Reading a table of crystals of space group Cm that contain sulfur: effective electron mass, minimum direct gap and formation energy

The effective electron mass, minimum direct gap and formation energy of 8 crystals of space group Cm that contain sulfur appear in the table that follows. They come from calculations with PBE+D3(BJ), carried out in GPAW 26.7.0.

\begin{tabular}{lrrr}
\hline
crystal & electron mass (mₑ) & minimum direct gap (eV) & formation energy (eV/atom) \\
\hline
W4TeS7 & 0.5 & 1.48 & -0.8414 \\
Ga4SeS3 & 0.2 & 1.23 & -0.6821 \\
HfSn2Se2S4 & 0.8 & 0.92 & -0.8193 \\
InBi2SbS6 & 0.3 & 0.89 & -0.4443 \\
In6Te3Se2S & 0.2 & 0.76 & -0.3800 \\
Sn3Se5S & 0.3 & 0.60 & -0.4004 \\
In3TeSeS & 0.1 & 0.41 & -0.4402 \\
Bi2Sb2Te4SeS & 0.2 & 0.30 & -0.2291 \\
\hline
\end{tabular}

As a general tendency, where the formation energy is higher, the minimum direct gap is smaller. Compare In6Te3Se2S with In3TeSeS. The formation energy of In6Te3Se2S is higher (-0.3800 eV/atom against -0.4402 eV/atom), while its minimum direct gap is larger (0.76 eV against 0.41 eV). At one end of the range of formation energies stands Bi2Sb2Te4SeS, with -0.2291 eV/atom. At the other end is W4TeS7, with -0.8414 eV/atom. A near match in formation energy between InBi2SbS6 and In3TeSeS (-0.4443 eV/atom against -0.4402 eV/atom) does not carry over to the minimum direct gap, which is 0.89 eV for InBi2SbS6 and 0.41 eV for In3TeSeS.

It should be borne in mind that such calculations cannot tell us whether every one of these crystals can be made. Some exist only on paper.